Listed below are 7 crystals that contain hafnium with their net spin moments per atom, as computed with LDA in GPAW. The structures used here had been relaxed previously with a separate method, rev-vdW-DF2. The mean atomic mass is not a result of the calculations. It follows from the chemical formula.

| crystal | structure | net moment per atom (μB) | mean atomic mass (u) |
|---|---|---|---|
| HfVS4 | P-3m1 | 0.162 | 59.61 |
| ZrHfVS6 | P3m1 | 0.113 | 57.00 |
| HfVSeS3 | P3m1 | 0.174 | 67.43 |
| Zr2HfVSe8 | P2/m | 0.093 | 86.97 |
| HfCrTe2S2 | P2/m | 0.410 | 91.63 |
| HfVTe4 | P2/m | 0.213 | 123.31 |
| HfVTe2S2 | P2/m | 0.187 | 91.46 |

The largest and smallest values of the net spin moment per atom are those of HfCrTe2S2 (0.410 μB) and Zr2HfVSe8 (0.093 μB). The net spin moment per atom and the mean atomic mass tend to increase together across the table. Contrary to this tendency, the mean atomic mass of HfVS4 (59.61 u) is lower than that of Zr2HfVSe8 (86.97 u), even though the net spin moment per atom of HfVS4 (0.162 μB) is larger than that of Zr2HfVSe8 (0.093 μB). The mean net spin moment per atom is 0.270 μB for the 3 crystals that contain tellurium and 0.136 μB for the rest.